This table collects calculated formation energy, mean nearest-neighbour distance and density for 10 crystals of space group P4/mmm. All values come from RPBE calculations carried out in SIESTA 5.4.2.

| crystal | formation energy (eV/atom) | mean nearest-neighbour distance (Å) | density (g/cm³) |
|---|---|---|---|
| RbLaTi2O6 | -3.02 | 2.15 | 5.433 |
| NbMoN2 | -0.54 | 2.20 | 8.414 |
| RbLaHf2O6 | -3.25 | 2.25 | 7.725 |
| RbLaSn2O6 | -2.00 | 2.25 | 6.331 |
| RbLaZr2O6 | -3.20 | 2.26 | 5.636 |
| TiPbSO2 | -1.68 | 2.27 | 6.541 |
| SnPbSO2 | -0.72 | 2.39 | 6.947 |
| FeNiPt2 | -0.21 | 2.69 | 14.880 |
| WMo | 0.00 | 2.76 | 14.330 |
| RuW | 0.06 | 2.77 | 15.511 |

The mean nearest-neighbour distance is largest for RuW and smallest for RbLaTi2O6, the two values being 2.77 Å and 2.15 Å. On the whole, the formation energy is higher where the mean nearest-neighbour distance is larger. Compared with NbMoN2, RbLaZr2O6 has the larger mean nearest-neighbour distance (2.26 Å against 2.20 Å) and yet the lower formation energy (-3.20 eV/atom against -0.54 eV/atom).